The substitution energy and density of states near the Fermi level shown below were computed for 8 germanium-doped crystals using r2SCAN in VASP.

| crystal | crystal structure | defect | substitution energy (eV) | DOS within 0.4 eV of the Fermi level (states/eV per atom) |
|---|---|---|---|---|
| Nb3Sn | Pm-3n | Ge-doped, cell of 32 atoms | -0.44 | 1.07 |
| La5Sb3 | P6_3/mcm | Ge-doped, cell of 32 atoms | 1.07 | 0.94 |
| Co | hcp | Ge-doped, cell of 36 atoms | -0.07 | 0.85 |
| TiMoSi | Ima2 | Ge-doped, cell of 24 atoms | 0.72 | 0.70 |
| Zr5Si3 | P6_3/mcm | Ge-doped, cell of 48 atoms | -0.03 | 0.48 |
| TiPt3Si4 | Pm | Ge-doped, cell of 32 atoms | 0.27 | 0.44 |
| TaNb3AsP3 | Cm | Ge-doped, cell of 24 atoms | 1.89 | 0.27 |
| AlAs | NiAs type | Ge-doped, cell of 48 atoms | 1.35 | 0.20 |

On the whole, the substitution energy is lower where the density of states near the Fermi level is higher, although the trend is not strict. Among the departures from this tendency is Ge-doped La5Sb3. Its density of states near the Fermi level of 0.94 states/eV per atom exceeds the 0.48 states/eV per atom of Ge-doped Zr5Si3, whereas its substitution energy (1.07 eV) is higher than the -0.03 eV found for Ge-doped Zr5Si3. Among these crystals, Ge-doped Nb3Sn has the highest density of states near the Fermi level, at 1.07 states/eV per atom, while Ge-doped AlAs has the lowest, at 0.20 states/eV per atom.